**Calculated elastic constant C12, elastic constant C44, volume per atom and shear modulus for crystals that contain manganese**

This table collects calculated elastic constant C12, elastic constant C44, volume per atom and shear modulus for 17 crystals that contain manganese. The method throughout is MACE-MPA-0, and the program is MACE.

| crystal | C12 (GPa) | C44 (GPa) | volume per atom (Å³) | shear modulus (GPa) |
|---|---|---|---|---|
| Mg2Mn4SeS5 (P3m1) | 42 | 15.06 | 23.5 | 15 |
| SrMnCoAs2 (I-4m2) | 32 | 34.91 | 18.9 | 30 |
| Mn2NCl (P-4m2) | 37 | 8.56 | 15.0 | 21 |
| Mn2Al2GaGe (P4mm) | 49 | 34.36 | 14.9 | 46 |
| Mn2Fe2Co2PdPt (R3m) | 83 | 51.08 | 13.3 | 58 |
| MnNiRuGe (F-43m) | 192 | 81.32 | 13.1 | 43 |
| MnCo3Si3Pb (R3) | 85 | 52.62 | 13.0 | 55 |
| MnFe2Co2NiPdPt (R3m) | 102 | 53.91 | 12.9 | 63 |
| MnGaFe (P6_3/mmc) | 111 | 40.06 | 12.8 | 64 |
| Mn6AuIr (P-6m2) | 15 | 50.00 | 12.8 | 68 |
| MnCu3 (Cu3Au type) | 113 | 82.06 | 12.7 | 45 |
| Mn2Ni3Pd3N2 (P4mm) | 108 | 39.62 | 12.4 | 52 |
| Li2Mn3CdO8 (R-3m) | 83 | 24.75 | 11.8 | 46 |
| MnFe7Ni5Pt (P4mm) | 64 | 114.83 | 11.8 | 86 |
| MnAlFeCo (F-43m) | 142 | 150.37 | 11.7 | 101 |
| Mn6Zn2BN (P4/mmm) | 71 | 70.97 | 11.5 | 77 |
| Mn3Co5 (P3m1) | 154 | 69.06 | 10.7 | 81 |

Of the crystals listed, Mg2Mn4SeS5 has the largest volume per atom, at 23.5 Å³, and Mn3Co5 has the smallest volume per atom, at 10.7 Å³. As a rule, crystals with a larger volume per atom have a lower shear modulus, though the tendency is not strict. Compare Mn2Fe2Co2PdPt with MnCu3: the volume per atom of Mn2Fe2Co2PdPt is larger (13.3 Å³ against 12.7 Å³), while its shear modulus is higher (58 GPa against 45 GPa). This runs against the tendency.